# Calculated minimum direct gap, bulk modulus and shear modulus of crystals that contain niobium

What follows is a table of minimum direct gap, bulk modulus and shear modulus for 10 crystals that contain niobium, computed with the unnamed plane-wave code at the PBEsol level.

| crystal | minimum direct gap (eV) | bulk modulus (GPa) | shear modulus (GPa) |
|---|---|---|---|
| Cs2TaNbO6 (P4/mmm) | 1.34 | 187.18 | 123 |
| Li2NbVO6 (P4/m) | 1.00 | 159.28 | 107 |
| Ba2ScNbO6 (P4/mmm) | 0.70 | 155.70 | 97 |
| ScNbO4 (P2_1) | 2.74 | 198.06 | 93 |
| Li2TaNbO6 (R3) | 3.58 | 120.99 | 77 |
| LaNbO4 (C2/c) | 3.81 | 127.24 | 54 |
| MgNb2O6 (C2/m) | 3.94 | 111.76 | 47 |
| RbLiTaNbO6 (R3m) | 2.59 | 140.26 | 45 |
| NbAsO4 (P-1) | 2.30 | 42.81 | 38 |
| Na2Nb4O11 (C2/m) | 2.69 | 56.57 | 23 |

A higher shear modulus mostly goes together with a higher bulk modulus in this set, with some exceptions. One departure from this trend is Li2NbVO6: its shear modulus of 107 GPa is higher than that of ScNbO4 (93 GPa), yet its bulk modulus, 159.28 GPa, is lower than the 198.06 GPa of ScNbO4. The bulk modulus ranges from 42.81 GPa for NbAsO4 up to 198.06 GPa for ScNbO4.